The following 11 crystals of space group R3m that contain sulfur were calculated with LDA. The program was FLEUR. The table shows their band gaps. The crystal structures had been relaxed beforehand with PBEsol. The column for mean atomic mass is taken from the formula alone, not from the calculations. A caution is in order. Calculations like these do not establish that each crystal can be made, and some exist only on paper.

```
crystal	band gap (eV)	mean atomic mass (u)
ZnS	2.02	48.72
NbCu3SeS3	1.52	57.34
NbCu3Se3S	1.34	69.06
CdZnS2	1.14	60.48
Tl3AsS3	0.69	112.03
ZnHgS2	0.24	82.52
CrAgS2	0.20	56.00
CdHgTeS	0.00	118.16
Hg4SnTeS4	0.00	117.69
CdHgSeS	0.00	106.01
MnHgSeS	0.00	91.64
```

- Consider the 5 crystals that contain mercury. Their mean band gap is 0.05 eV. The remaining crystals average 1.15 eV.
- An inverse trend is visible. Crystals with a higher mean atomic mass mostly show a smaller band gap.
- Compare NbCu3Se3S and CrAgS2. The mean atomic mass of NbCu3Se3S is higher, at 69.06 u against 56.00 u. Yet its band gap is larger: 1.34 eV against 0.20 eV.
- The same holds for Tl3AsS3 and MnHgSeS. The mean atomic mass of Tl3AsS3 is 112.03 u, and that of MnHgSeS is 91.64 u. Thus Tl3AsS3 has the higher mean atomic mass. Its band gap of 0.69 eV is nevertheless larger than the 0.00 eV of MnHgSeS.